**Maximum zone-centre phonon frequency without LO shift, density and volume per atom of crystals of space group Immm**

The values of maximum zone-centre phonon frequency without LO shift, density and volume per atom shown here for 11 crystals of space group Immm were obtained from calculations with SevenNet-l3i5, run in SevenNet 0.13.0. The mean atomic mass in the table comes from the formula of each crystal rather than from the calculations.

| crystal | max. phonon at Γ, no LO shift (cm⁻¹) | density (g/cm³) | mean atomic mass (u) | volume per atom (Å³) |
|---|---|---|---|---|
| ScSbTe3 | 194 | 5.846 | 109.9 | 31.22 |
| CuAg2PdSn2 | 159 | 8.929 | 103.9 | 19.31 |
| Mg5Zn2Se7 | 248 | 4.656 | 57.5 | 20.51 |
| Li2PdSe2 | 417 | 4.339 | 55.6 | 21.30 |
| Ru3WO8 | 733 | 7.599 | 51.3 | 11.20 |
| HfMo3O8 | 756 | 6.666 | 49.5 | 12.34 |
| Ti3WO8 | 679 | 5.656 | 38.0 | 11.14 |
| Sr2CaF6 | 336 | 3.843 | 36.6 | 15.81 |
| Mg5Zn2S7 | 316 | 3.211 | 34.1 | 17.61 |
| Ti3NbO8 | 650 | 4.532 | 30.4 | 11.13 |
| Mg5Zn2O7 | 576 | 4.404 | 26.0 | 9.81 |

Of all the entries, HfMo3O8 reaches the highest maximum zone-centre phonon frequency without LO shift and CuAg2PdSn2 the lowest, with 756 cm⁻¹ and 159 cm⁻¹ respectively. There is a general tendency for a larger volume per atom to go with a lower maximum zone-centre phonon frequency without LO shift.

A departure from this pattern is seen for HfMo3O8 and Mg5Zn2O7. Their volumes per atom are 12.34 Å³ and 9.81 Å³, so HfMo3O8 has the larger volume per atom, but the maximum zone-centre phonon frequencies without LO shift are 756 cm⁻¹ and 576 cm⁻¹, so the maximum zone-centre phonon frequency without LO shift of HfMo3O8 is higher. A steady decrease in maximum zone-centre phonon frequency without LO shift appears in the series Mg5Zn2O7 576 cm⁻¹, Mg5Zn2S7 316 cm⁻¹, Mg5Zn2Se7 248 cm⁻¹, in which only one element changes, each time to the next member of its group.